## Results for crystals that contain caesium: refractive index, band gap and formation energy

Below are the refractive index, band gap and formation energy of 6 crystals that contain caesium. They were calculated with Quantum ESPRESSO, using LDA. The mean atomic mass was not a result of the calculations. It followed directly from the formula.

```
crystal,structure,mean atomic mass (u),long-wavelength refractive index,band gap (eV),formation energy (eV/atom)
CsKH2F4,I422,31.3,1.46,6.3,-2.4797
CsHF2,I4/mcm,43.0,1.51,6.4,-2.5071
CsK3Cl4,Im-3m,49.0,1.71,4.9,-2.0940
Cs3KCl4,Im-3m,72.5,1.75,4.7,-2.1397
CsBr2F,P4/mmm,77.9,1.96,1.6,-1.6912
CsICl2,R-3m,82.7,1.98,2.0,-1.4511
```

The calculated formation energy was highest for CsICl2 (-1.4511 eV/atom) and lowest for CsHF2 (-2.5071 eV/atom). As a tendency, the formation energy was lower for crystals with a larger band gap. Against this tendency, the formation energy of CsK3Cl4 (-2.0940 eV/atom) was higher than that of Cs3KCl4 (-2.1397 eV/atom), even though its band gap was larger (4.9 eV against 4.7 eV).

Band gaps calculated with LDA are usually smaller than measured ones.